Listed below are 6 crystals of space group P-3m1 that contain phosphorus together with their lattice parameter a and density of states near the Fermi level, as calculated with PBE using Quantum ESPRESSO 7.5.

\begin{tabular}{lrr}
\hline
crystal & a (Å) & DOS within 0.2 eV of the Fermi level (states/eV per atom) \\
\hline
Mo4BP2C & 3.20 & 0.683 \\
Hf2PC & 3.40 & 0.514 \\
SnP & 4.17 & 0.167 \\
AlMo4P2C & 3.11 & 0.790 \\
NbMnP2 & 3.32 & 0.577 \\
GaMo4P2C & 3.17 & 0.670 \\
\hline
\end{tabular}

The largest lattice parameter a in the table belongs to SnP (4.17 Å), the smallest to AlMo4P2C (3.11 Å). In general, a higher density of states near the Fermi level goes with a smaller lattice parameter a, although the trend is not strict. The comparison of Mo4BP2C with GaMo4P2C departs from the trend: the density of states near the Fermi level is 0.683 states/eV per atom for Mo4BP2C and 0.670 states/eV per atom for GaMo4P2C, but the lattice parameter a is 3.20 Å and 3.17 Å, so Mo4BP2C has the larger value.

Calculations of this kind do not show whether all of these crystals can be made, and some of them exist only on paper.